Crystals that contain tungsten: net spin moments per atom

The net spin moments per atom shown for the following 8 crystals that contain tungsten were obtained by calculation, with HSEsol as the method and VASP as the code. Before these calculations, all structures were relaxed with r2SCAN. The mean atomic mass comes from the formula of each crystal rather than from the calculations.

| crystal | structure | net moment per atom (μB) | mean atomic mass (u) |
|---|---|---|---|
| TiV2WO8 | P2 | 0.33 | 38.47 |
| Mn3WO6 | R-3 | 1.50 | 44.46 |
| VWO4 | Pnc2 | 0.50 | 49.80 |
| MnWO4 | P2/c | 0.83 | 50.46 |
| FeWO4 | P2/c | 0.67 | 50.61 |
| Sr2NiWO6 | I4/m | 0.20 | 51.38 |
| Sr2CoWO6 | Fm-3m | 0.30 | 51.40 |
| Sr2CuWO6 | Fm-3m | 0.10 | 51.86 |

In most cases, a crystal whose mean atomic mass is higher has a smaller net spin moment per atom. For MnWO4 and TiV2WO8, the relation is reversed. The mean atomic mass of MnWO4 is higher (50.46 u against 38.47 u), but its net spin moment per atom is larger (0.83 μB against 0.33 μB).